# Computed change in volume per atom, distance to the site's neighbours and density of states near the Fermi level of point defects in crystals that contain vanadium

I ran r2SCAN+D3(BJ) calculations in the unnamed plane-wave code for 7 point defects in crystals that contain vanadium, and the table collects the resulting change in volume per atom, distance to the site's neighbours and density of states near the Fermi level.

| crystal | crystal structure | defect | change in volume (%) | mean distance to neighbours (Å) | DOS within 0.4 eV of the Fermi level (states/eV per atom) |
|---|---|---|---|---|---|
| VO2 | P4_2/mnm | P-doped, cell of 24 atoms | 13.0 | 2.319 | 0.287 |
| V | bcc | 6.25% Ti | 1.6 | 2.623 | 1.584 |
| V2Se | P4/nmm | Br-doped, cell of 24 atoms | 1.1 | 2.616 | 0.761 |
| VMo3Te8 | Pm | Br-doped, cell of 24 atoms | 0.4 | 2.550 | 0.343 |
| V3Pd | Pm-3n | 8.33% Mo | 1.2 | 2.782 | 1.226 |
| VSe2 | CdI2 type | P-doped, cell of 27 atoms | -1.5 | 2.351 | 0.509 |
| VPt3S8 | P-3m1 | Rh-doped, cell of 36 atoms | -2.9 | 2.356 | 0.337 |

The density of states near the Fermi level is highest for V with 6.25% Ti, with 1.584 states/eV per atom, and lowest for P-doped VO2, with 0.287 states/eV per atom. If you compare distances to the site's neighbours and densities of states near the Fermi level, the crystals with the larger distances to the site's neighbours mostly also have the higher densities of states near the Fermi level. An example that does not fit is Br-doped VMo3Te8 against P-doped VSe2: 2.550 Å against 2.351 Å in distance to the site's neighbours, but 0.343 states/eV per atom against 0.509 states/eV per atom in density of states near the Fermi level, so the density of states near the Fermi level of Br-doped VMo3Te8 is lower. The distance to the site's neighbours is almost identical for V with 6.25% Ti (2.623 Å) and Br-doped V2Se (2.616 Å), while the density of states near the Fermi level is quite different: 1.584 states/eV per atom against 0.761 states/eV per atom.